**Elastic constant C13 and bulk modulus of crystals that contain phosphorus**

14 crystals that contain phosphorus, elastic constant C13 and bulk modulus. All values calculated with PET-OMat-S+D3(BJ) in UPET 0.3.1.

| crystal | structure | C13 (GPa) | bulk modulus (GPa) |
|---|---|---|---|
| ZrTiCo2P2 | P-4m2 | 113.93 | 187 |
| Al2GaP2N | I-4m2 | 78.80 | 106 |
| Al2BAsP2 | I-4m2 | 72.11 | 100 |
| Ga5InP6 | P3m1 | 35.79 | 77 |
| Ga2InP3 | P3m1 | 39.59 | 74 |
| Ga3In2P5 | R3m | 39.45 | 73 |
| In2AsP | R3m | 33.14 | 59 |
| InP | R-3m | 30.22 | 58 |
| Ga4In4Sb4AsP3 | P3m1 | 27.10 | 55 |
| BiPTe2Se | R3m | 31.61 | 45 |
| ZnAgPS4 | I-4 | 37.12 | 39 |
| Zn2PBr | R3m | 10.43 | 36 |
| Zn4P2IBr | P3m1 | 9.80 | 34 |
| LuTlPI | R3m | 10.76 | 28 |

Bulk modulus ranges from 28 GPa for LuTlPI to 187 GPa for ZrTiCo2P2. Elastic constant C13 and bulk modulus tend to rise together: where elastic constant C13 is higher, bulk modulus is mostly higher.

Against the tendency: elastic constant C13 37.12 GPa for ZnAgPS4 and 30.22 GPa for InP, bulk modulus 39 GPa and 58 GPa. The bulk modulus of ZnAgPS4 is thus lower despite its higher elastic constant C13. Likewise, Ga3In2P5 has a higher elastic constant C13 than Ga5InP6 (39.45 GPa against 35.79 GPa) and still a lower bulk modulus (73 GPa against 77 GPa). Crystals that contain zinc (3 of them) average 36 GPa in bulk modulus. The remaining crystals average 78 GPa.